# Calculated density and density of states near the Fermi level for crystals that contain gallium

For 10 crystals that contain gallium I give here the density and density of states near the Fermi level. The values come from my own calculations with r2SCAN, run in GPAW.

```
crystal     structure  density (g/cm³)  DOS within 0.2 eV of the Fermi level (states/eV per atom)
MgGaIn2         I-4m2             6.07                                                        0.4
GaMo2        P6_3/mmc             9.53                                                        0.8
TiGaNi2       Heusler             7.85                                                        0.8
GaAs        NiAs type             6.27                                                        0.4
Ta3Ga           Pm-3n            14.71                                                        1.3
AlGaIn2Se4      I-42m             5.13                                                        0.0
GaSe           I4/mmm             6.08                                                        0.1
LaGa2Pd2       I4/mmm             8.27                                                        0.7
GaSb            I-4m2             6.82                                                        0.4
GaAg        CsCl type             8.51                                                        0.3
```

The density of states near the Fermi level ranges from 0.0 states/eV per atom for AlGaIn2Se4 to 1.3 states/eV per atom for Ta3Ga. Where one crystal has a higher density of states near the Fermi level than another, its density is usually higher too. Compare MgGaIn2 and GaAg. Although the density of states near the Fermi level of MgGaIn2 (0.4 states/eV per atom) is higher than that of GaAg (0.3 states/eV per atom), the density of MgGaIn2 (6.07 g/cm³) is lower than that of GaAg (8.51 g/cm³).